# Computed values: longitudinal speed of sound and elastic constant C44 of crystals that contain nickel

The table covers 7 crystals that contain nickel. Its columns give the longitudinal speed of sound and elastic constant C44, computed with MEAM in LAMMPS. The mean atomic mass is not a calculated result. It follows directly from the formula.

| crystal | structure | mean atomic mass (u) | longitudinal speed of sound (km/s) | C44 (GPa) |
|---|---|---|---|---|
| FeCo3Ni | R3m | 58 | 5.946 | 70.38 |
| MnFe3Ni12 | P4/mmm | 58 | 5.925 | 105.02 |
| CoNi4 | I4/m | 59 | 5.977 | 127.18 |
| Fe7Ni2 | P-31m | 56 | 5.484 | 42.16 |
| Fe2CoNi | P-6m2 | 57 | 5.873 | 59.40 |
| FeNi3 | Cu3Au type | 58 | 6.017 | 108.69 |
| CrFe2Co2Ni7 | P-4m2 | 58 | 5.920 | 99.26 |

Compare the elastic constant C44 with the mean atomic mass. In most cases the crystal whose elastic constant C44 is higher also has the higher mean atomic mass. Of all the crystals here, CoNi4 has the highest elastic constant C44: 127.18 GPa. At the other end sits Fe7Ni2, with 42.16 GPa.